Here we look at 15 crystals of three elements. The table shows their maximum zone-centre phonon frequency without LO shift, density and minimum optical phonon frequency. We calculated these values with PET-OMAD-S, using UPET.

```
crystal   structure  max. phonon at Γ, no LO shift (cm⁻¹)  density (g/cm³)  min. optical phonon at Γ (cm⁻¹)
Pt6GeSb        I4mm                                179.59             17.9                            41.46
Ta2GeC         Immm                                803.16             12.7                           125.46
WSiSn            Cm                                382.82             11.2                            75.17
MgZnAg6      P4/mmm                                232.83              9.3                            77.32
HfTiC2     I4_1/amd                                632.63              9.3                           163.82
BaAgBi     P6_3/mmc                                128.83              7.8                            28.27
ScAlBi2        R-3m                                181.68              7.8                            73.90
CaZn2Pb2     P4/nmm                                190.25              7.8                           -40.10
SiSn3C4       P-43m                                668.38              6.3                           130.82
CaPbS2         R-3m                                253.86              5.3                            70.86
ZrTiSi2        Pmmm                                366.54              5.1                            95.02
Sc3SnC        Pm-3m                                505.98              4.9                           148.62
Na2LiPb       F-43m                                216.45              4.4                            98.12
Al3InAs4      P-4m2                                370.02              4.3                            52.58
Si6SnC          R3m                                580.25              3.3                           103.08
```

A pattern appears when we sort by minimum optical phonon frequency. As the minimum optical phonon frequency becomes higher, the maximum zone-centre phonon frequency without LO shift mostly becomes higher. Some crystals may break the pattern. The trend has exceptions, and Na2LiPb and Al3InAs4 are one example. Na2LiPb has a higher minimum optical phonon frequency than Al3InAs4 (98.12 cm⁻¹ versus 52.58 cm⁻¹). Still, the maximum zone-centre phonon frequency without LO shift of Na2LiPb is lower (216.45 cm⁻¹ versus 370.02 cm⁻¹). Which crystal has the highest maximum zone-centre phonon frequency without LO shift? The answer is Ta2GeC, with 803.16 cm⁻¹. The lowest maximum zone-centre phonon frequency without LO shift is found for BaAgBi, with 128.83 cm⁻¹. A phonon frequency can come out imaginary. In this table such a frequency is shown with a minus sign. So a negative entry means that this form of the structure is not stable.